# Table of density and elastic constant C11 for crystals of four elements

Listed below are the density and elastic constant C11 of 12 crystals of four elements. All values were calculated with PET-OMat-S in UPET.

| crystal | structure | density (g/cm³) | C11 (GPa) |
|---|---|---|---|
| Ta2WCN2 | P-6m2 | 14.84 | 598.10 |
| ZrWMo2N4 | P-3m1 | 10.23 | 497.50 |
| Y2Sc2InN5 | R3m | 5.75 | 325.42 |
| CoPd3Si2Ge2 | P4mm | 8.31 | 256.37 |
| Co2Cu2AsP | P4mm | 7.90 | 182.60 |
| SrTiNi2As2 | R3m | 5.93 | 159.11 |
| Al2Ga2InP5 | R3m | 3.51 | 137.87 |
| AlGa2In2P5 | R3m | 3.97 | 123.56 |
| Al3GaIn2As6 | P3m1 | 4.50 | 104.31 |
| AlIn2BAs4 | P3m1 | 4.89 | 88.26 |
| MnPbPF | P4/nmm | 7.47 | 83.54 |
| BaSrPCl | P4/mmm | 3.76 | 61.81 |

Where the elastic constant C11 is higher, the density is mostly higher as well. Against this tendency, Al2Ga2InP5 has a higher elastic constant C11 than MnPbPF (137.87 GPa and 83.54 GPa) and still a lower density (3.51 g/cm³ and 7.47 g/cm³). The same holds for Y2Sc2InN5 and Co2Cu2AsP: although the elastic constant C11 of Y2Sc2InN5 (325.42 GPa) is higher than that of Co2Cu2AsP (182.60 GPa), the density of Y2Sc2InN5 (5.75 g/cm³) is lower than that of Co2Cu2AsP (7.90 g/cm³).